**Point defects in crystals that contain selenium: computed defect formation energy and maximum shift of a host atom**

For 9 point defects in crystals that contain selenium, the defect formation energy and maximum shift of a host atom were obtained from MACE-MPA-0+D3(BJ) calculations carried out in MACE, and the results are compiled below.

| crystal | crystal structure | defect | defect formation energy (eV) | max. shift of a host atom (Å) |
|---|---|---|---|---|
| Ga8Se5S3 | P3m1 | Ga interstitial, cell of 49 atoms | 0.69 | 0.20 |
| CsYCdSe3 | Cmcm | Cd vacancy, cell of 35 atoms | 2.12 | 0.15 |
| ZnCd3Te2Se2 | Cmm2 | Cd vacancy (site 1 of 2), cell of 31 atoms | 1.50 | 0.38 |
| In4Se3S | P3m1 | Se interstitial, cell of 33 atoms | 1.56 | 1.24 |
| NaBiTeSe | R3m | Bi-on-Te antisite, cell of 28 atoms | 1.24 | 0.13 |
| HfSn2SeS5 | P3m1 | S-on-Se antisite, cell of 36 atoms | -0.27 | 0.03 |
| Hf3SeS5 | P3m1 | S vacancy (site 2 of 5), cell of 35 atoms | 3.84 | 0.13 |
| TiSnSeS3 | P3m1 | O interstitial, cell of 25 atoms | -1.28 | 0.77 |
| Bi4Te3Se3 | Pm | Se vacancy (site 6 of 6), cell of 39 atoms | 1.46 | 0.29 |

The upper end of the defect formation energy range is occupied by the S vacancy in Hf3SeS5 (3.84 eV) and the lower end by the O interstitial in TiSnSeS3 (-1.28 eV). The maximum shifts of a host atom are not ordered in any evident manner by the defect formation energies.

The defect energies are calculated for neutral defects, with atoms exchanged with the pure elements.